We calculated the maximum shift of a host atom, defect formation energy and outward shift of the neighbours of 7 point defects in crystals that contain cadmium with MACE-MPA-0, using MACE, and the results are given below.

```
crystal,crystal structure,defect,max. shift of a host atom (Å),defect formation energy (eV),mean outward shift of neighbours (Å)
ZnCd3Se4,P-43m,"Zn-on-Cd antisite, cell of 32 atoms",0.2,-0.10,-0.162
ZnCdC2O6,R-3,"Zn-on-Cd antisite, cell of 40 atoms",0.1,-0.05,-0.129
CdTe,zinc blende,"Te vacancy, cell of 31 atoms",0.9,2.52,-0.111
ZnCdO2,P3m1,"O vacancy (next to 1 Cd and 3 Zn), cell of 31 atoms",0.5,3.71,-0.076
Cd2Sn3O8,C2/m,"Sn-on-Cd antisite, cell of 26 atoms",0.1,0.24,0.064
Be3CdTe2S2,R3m,"Cd-on-Te antisite (site 1 of 2), cell of 32 atoms",0.2,2.78,0.156
CsCdCl3,cubic perovskite,"Cd vacancy, cell of 39 atoms",0.2,4.09,0.199
```

The Cd vacancy in CsCdCl3 had the largest outward shift of the neighbours, 0.199 Å, and the Zn-on-Cd antisite in ZnCd3Se4 the smallest, -0.162 Å. A higher defect formation energy tended to go with a larger outward shift of the neighbours. One exception was the Te vacancy in CdTe: its defect formation energy was higher than that of the Sn-on-Cd antisite in Cd2Sn3O8 (2.52 eV against 0.24 eV), yet its outward shift of the neighbours was smaller (-0.111 Å against 0.064 Å). We considered neutral defects only, and their energies refer to the pure elements as the source and sink of atoms.